Mean nearest-neighbour distance and density of states near the Fermi level of crystals of two elements

This table gives calculated values of the mean nearest-neighbour distance and density of states near the Fermi level for 10 crystals of two elements. All calculations were carried out with r2SCAN in VASP.

| crystal | structure | mean nearest-neighbour distance (Å) | DOS within 0.2 eV of the Fermi level (states/eV per atom) |
|---|---|---|---|
| LiO | P4_2/mmc | 1.896 | 0.139 |
| NbC2 | P6/mmm | 2.030 | 0.435 |
| Si4C | I-4m2 | 2.125 | 0.063 |
| NiCu3 | Cmmm | 2.430 | 0.484 |
| Co7Ir3 | P3m1 | 2.489 | 0.864 |
| NbGe | rock salt | 2.629 | 0.700 |
| Pd4Mo | I4/m | 2.721 | 0.797 |
| Ta2I | C2/m | 2.732 | 0.808 |
| RhPb | CsCl type | 2.900 | 1.134 |
| Th3Pb2 | P4/mbm | 3.244 | 0.885 |

Crystals with a larger mean nearest-neighbour distance tend to have a higher density of states near the Fermi level as well, although the trend is not perfect. Pd4Mo and Co7Ir3 go against this tendency. The mean nearest-neighbour distance is larger for Pd4Mo (2.721 Å) than for Co7Ir3 (2.489 Å), whereas the density of states near the Fermi level of Pd4Mo, 0.797 states/eV per atom, is lower than that of Co7Ir3, 0.864 states/eV per atom. The largest mean nearest-neighbour distance here is that of Th3Pb2, 3.244 Å, and the smallest is found for LiO, 1.896 Å.